Results for crystals that contain silicon: densities

The table below gives the densities of 10 crystals that contain silicon, as calculated with LDA in VASP. The column with the mean atomic mass is given by the formula alone and is not a calculated result.

```
crystal     structure  density (g/cm³)  mean atomic mass (u)
SiGeSn2Se8       Cmm2            5.547                  80.8
CoNi3Si8         R-3m            5.042                  38.3
HfSiC2           P3m1            7.518                  57.6
Ta5Si3         I4/mcm           13.318                 123.6
ZnHgPt2Si4      P-3m1            9.230                  96.1
HfSi2N4         I-42d            6.825                  41.5
ZrW3Si5            Cm            9.894                  87.0
HfSi        NiAs type            8.973                 103.3
SiGe5Sn2          I-4            5.274                  78.6
HfTiSi3Ge          C2            7.085                  63.9
```

The highest density in the table is found for Ta5Si3 (13.318 g/cm³), and the lowest for CoNi3Si8 (5.042 g/cm³). The mean atomic mass and the density broadly rise together: the crystals with a higher mean atomic mass mostly have a higher density. An exception is seen with SiGeSn2Se8 and HfSiC2: SiGeSn2Se8 has the higher mean atomic mass (80.8 u against 57.6 u), yet its density (5.547 g/cm³) is lower than that of HfSiC2 (7.518 g/cm³). That SiGeSn2Se8 is less dense than HfSiC2, despite its heavier atoms, follows from the room they take up: 24.196 Å³ per atom, compared with 12.734 Å³. Density equals mean atomic mass divided by volume per atom, and the difference in volume is the larger effect here. A mean density of 5.969 g/cm³ is found for the 3 crystals that contain germanium, compared with 8.686 g/cm³ for the rest.